**Maximum atomic spin moment and work function of films with (111) faces**

Calculated with LDA in VASP: maximum atomic spin moment and work function for 10 films with (111) faces. All structures had been relaxed with PBEsol before these calculations.

| crystal | crystal structure | film | max. spin moment of an atom (μB) | work function (eV) |
|---|---|---|---|---|
| CoPt3(111) | – | 11 Å, Co at the surface | 1.91 | 5.8 |
| Zn2Co3Pt15(111) | – | 11 Å, Zn at the surface | 1.85 | 5.7 |
| Ti2Co3Pt3(111) | – | 8 Å, Pt at the surface | 0.84 | 5.6 |
| Co(111) | fcc | 16.0 Å | 1.65 | 5.4 |
| MnBe3(111) | Cu3Au type | 7.4 Å | 0.00 | 5.4 |
| Fe3Pt(111) | Cu3Au type | 8.5 Å | 2.67 | 5.3 |
| TiCo3(111) | – | 8 Å, Co at the surface | 1.08 | 5.1 |
| Fe(111) | bcc | 7.2 Å | 2.59 | 4.5 |
| CeB6(111) | Pm-3m | 7.1 Å | 0.43 | 4.4 |
| Ti4V2Ni3(111) | – | 10 Å, V at the surface | 1.67 | 4.0 |

No clear relation between maximum atomic spin moment and work function shows in this table. For Co(111) and Ti4V2Ni3(111), maximum atomic spin moment nearly matches (1.65 μB vs 1.67 μB), but work function does not (5.4 eV vs 4.0 eV).